**Calculated ionisation energy and minimum direct gap for films that contain arsenic**

I ran PBE+D3(BJ) calculations in VASP 6.6.1 for 13 films that contain arsenic, and the table collects the resulting ionisation energy and minimum direct gap. Before these calculations, the structures had been relaxed with a different method, PBE.

```
crystal           crystal structure    film  ionisation energy (eV)  minimum direct gap (eV)
Al2Ga2InAs5(010)                 Cm   4.1 Å                    5.36                     1.72
Al4AsP3(11-20)                  R3m   7.9 Å                    5.63                     1.55
InAs(110)               zinc blende   4.4 Å                    5.09                     1.53
Al5As2P3(11-20)                 R3m   7.9 Å                    5.57                     1.50
Al2GaAs3(100)                  Imm2   8.1 Å                    5.23                     1.38
In5AsP4(100)                   Imm2   8.5 Å                    5.16                     1.12
Ga4InAs5(100)                  Imm2   8.3 Å                    4.95                     1.04
In3AsP2(100)                  I-4m2   8.5 Å                    5.07                     1.02
Al4InAs2P3(010)                  Cm   6.0 Å                    5.43                     0.70
GaAs(110)               zinc blende  18.3 Å                    4.88                     0.62
Ga3SbAs2(010)                  Imm2  12.5 Å                    4.57                     0.54
CdAs(001)                      Pbca  12.2 Å                    4.48                     0.48
Ca4LiGaAs4(010)                  Cm   6.4 Å                    3.57                     0.44
```

The minimum direct gap and the ionisation energy broadly move together here. A larger minimum direct gap usually means a higher ionisation energy, though not in every case. The trend does not hold everywhere. InAs(110) has a larger minimum direct gap than Al4InAs2P3(010) (1.53 eV vs. 0.70 eV), and still its ionisation energy (5.09 eV) is lower than that of Al4InAs2P3(010) (5.43 eV).

If you take only the 5 crystals that contain aluminium, their mean minimum direct gap is 1.37 eV. For the others it is 0.85 eV. The minimum direct gap is largest for Al2Ga2InAs5(010), with 1.72 eV, and smallest for Ca4LiGaAs4(010), with 0.44 eV.